# Calculated values: net spin moment per atom and formation energy of crystals of space group R3

The following 14 crystals of space group R3 are shown with net spin moment per atom and formation energy. The calculations used PBEsol and were run in Quantum ESPRESSO. The mean atomic mass needs no calculation. The formula alone fixes it.

| crystal | mean atomic mass (u) | net moment per atom (μB) | formation energy (eV/atom) |
|---|---|---|---|
| Fe3RuPb4 | 137.2 | 0.91 | 0.548 |
| TaCr2AlSe6 | 78.6 | 0.44 | -0.577 |
| LaFeBi2O6 | 70.9 | 0.50 | -1.717 |
| ZnCo4Ge3 | 64.9 | 0.25 | -0.208 |
| Ta2VMoO6 | 60.5 | 0.26 | -2.190 |
| AlFeBi2O6 | 59.7 | 0.50 | -1.692 |
| BaHfFe2O6 | 52.4 | 0.00 | -2.276 |
| Mn3WO6 | 44.5 | 0.50 | -1.718 |
| TiAl2BiO6 | 40.7 | 0.10 | -2.479 |
| MnCr3Si4 | 40.4 | 0.34 | -0.409 |
| Ti2MnSnO6 | 36.5 | 0.50 | -2.345 |
| GaFe3O6 | 33.3 | 0.50 | -1.461 |
| TiV3O6 | 29.7 | 0.13 | -2.558 |
| VAl6GaO12 | 23.7 | 0.10 | -2.822 |

A higher formation energy goes with a higher mean atomic mass in most cases here. This does not hold for MnCr3Si4 and Ta2VMoO6. MnCr3Si4 has the higher formation energy of the two, -0.409 eV/atom against -2.190 eV/atom. Its mean atomic mass of 40.4 u is lower than the 60.5 u of Ta2VMoO6. Fe3RuPb4 has the highest formation energy in the table, 0.548 eV/atom. VAl6GaO12 has the lowest formation energy, -2.822 eV/atom. The mean formation energy is -2.126 eV/atom for the 10 crystals that contain oxygen and -0.161 eV/atom for the rest.